Mean nearest-neighbour distance and density of states near the Fermi level for crystals that contain ruthenium

For 6 crystals that contain ruthenium, the table shows mean nearest-neighbour distance and density of states near the Fermi level. These are results of PBEsol calculations run in the unnamed code. Mean atomic mass is not a calculated result. It follows from the formula.

| crystal | structure | mean nearest-neighbour distance (Å) | DOS within 0.2 eV of the Fermi level (states/eV per atom) | mean atomic mass (u) |
|---|---|---|---|---|
| Nb7Ru | I4/mmm | 2.7863 | 0.8 | 93.93 |
| AlGaRu2 | Heusler | 2.5827 | 0.8 | 74.71 |
| Al5CoRu4 | P4/mmm | 2.5489 | 0.7 | 59.81 |
| Al3CoNiRu | P3m1 | 2.4737 | 0.5 | 49.94 |
| IrRuSi4 | P4/mmm | 2.4389 | 0.5 | 67.61 |
| HfNbRu2N4 | P3m1 | 2.0228 | 0.4 | 66.20 |

The tendency is for the density of states near the Fermi level to be higher in crystals whose mean nearest-neighbour distance is larger.